### Crystals of space group Fm-3m: volume per atom, formation energy and band gap

The table lists the volume per atom, formation energy and band gap of 13 crystals of space group Fm-3m, calculated with PBEsol in VASP 6.6.1.

| crystal | volume per atom (Å³) | formation energy (eV/atom) | band gap (eV) |
|---|---|---|---|
| Ag3Pb | 19.28 | 0.08 | 0.0 |
| Sr3Li | 45.63 | 0.10 | 0.0 |
| Ba3Li | 48.22 | 0.12 | 0.0 |
| In3Sn | 26.03 | 0.00 | 0.0 |
| FeNi3 | 10.68 | 0.04 | 0.0 |
| LiPd7 | 14.22 | −0.15 | 0.0 |
| Ba2TiTaO6 | 13.18 | −3.15 | 0.0 |
| Cs2AgPCl6 | 26.15 | −1.20 | 0.7 |
| Cs2VPbCl6 | 29.06 | −1.55 | 0.7 |
| ZrGe2SnO6 | 13.27 | −1.64 | 1.6 |
| Rb2LiSbI6 | 40.44 | −1.14 | 1.6 |
| Cs2NaBiCl6 | 31.49 | −1.66 | 3.7 |
| BiF3 | 11.53 | −2.24 | 4.1 |

Where the band gap is larger, the formation energy tends to be lower. Compare Rb2LiSbI6 and Ba2TiTaO6: the band gap is 1.6 eV against 0.0 eV, so larger for Rb2LiSbI6, but the formation energy of Rb2LiSbI6, −1.14 eV/atom, is higher than the −3.15 eV/atom of Ba2TiTaO6. The highest formation energy belongs to Ba3Li (0.12 eV/atom), the lowest to Ba2TiTaO6 (−3.15 eV/atom).